Computed bulk modulus and elastic constant C44 of selected crystals that contain cobalt

Calculations with r2SCAN in the unnamed plane-wave code provide the bulk modulus and elastic constant C44 of the 17 crystals that contain cobalt compiled below.

```
crystal              bulk modulus (GPa)  C44 (GPa)
CoPtBr6 (R-3)                        36      24.88
LiInCo4Se8 (F-43m)                   78      48.22
In4CoPd (P4/mmm)                     94      33.29
ScCo (CsCl type)                    129      65.54
Al2CoAu (Heusler)                   168      83.03
Al2CoPt (Heusler)                   184     120.52
TiCo2Si2 (I4/mmm)                   196      93.52
AlGaCo2 (Heusler)                   202     147.79
Ti3Co4Rh (R-3m)                     211      56.66
CrGaCo2 (Heusler)                   215     161.08
MnCo2Si (Heusler)                   237     167.27
Co2P (antifluorite)                 244      96.37
CoSi (P2_13)                        245     135.05
TiNbCo6 (P-6m2)                     247     113.19
Co3IrSi4 (R3)                       249     106.50
TiCo6W (P-6m2)                      275     126.23
TaCo6W (P-6m2)                      292     130.58
```

With 292 GPa, TaCo6W shows the highest bulk modulus of the crystals listed, whereas CoPtBr6 shows the lowest bulk modulus, 36 GPa. Crystals with a higher bulk modulus tend to have a higher elastic constant C44. The tendency does not hold for Co3IrSi4 relative to AlGaCo2: with 249 GPa against 202 GPa, Co3IrSi4 has the higher bulk modulus, but its elastic constant C44 of 106.50 GPa is lower than that of AlGaCo2, 147.79 GPa. Ti3Co4Rh and CrGaCo2 have nearly the same bulk modulus (211 GPa and 215 GPa), but their elastic constant C44 differs clearly: 56.66 GPa against 161.08 GPa.